**Computed values of Debye temperature, density and elastic constant C11 for crystals of three elements**

Listed here are 6 crystals of three elements together with their Debye temperature, density and elastic constant C11, each calculated with PBE in VASP.

```
crystal          structure  elastic Debye temperature (K)  density (g/cm³)  C11 (GPa)
NaAgCl2               R-3m                            166             3.71         44
RbHgF3    cubic perovskite                            197             5.75         85
ZnAl2Se4               I-4                            273             4.16         57
MoPbO3    cubic perovskite                            332             8.96        294
TaCdO3    cubic perovskite                            372             8.67        370
YInN2               P4/nmm                            518             6.89        279
```

The highest density in the table belongs to MoPbO3, at 8.96 g/cm³. The lowest belongs to NaAgCl2, at 3.71 g/cm³. A higher elastic constant C11 generally goes together with a higher density in this table. TaCdO3 and MoPbO3 run against this tendency. TaCdO3 has the higher elastic constant C11 of the two (370 GPa against 294 GPa), yet its density is lower (8.67 g/cm³ against 8.96 g/cm³).

Measured volumes are generally slightly smaller than those from PBE, and measured densities correspondingly slightly higher.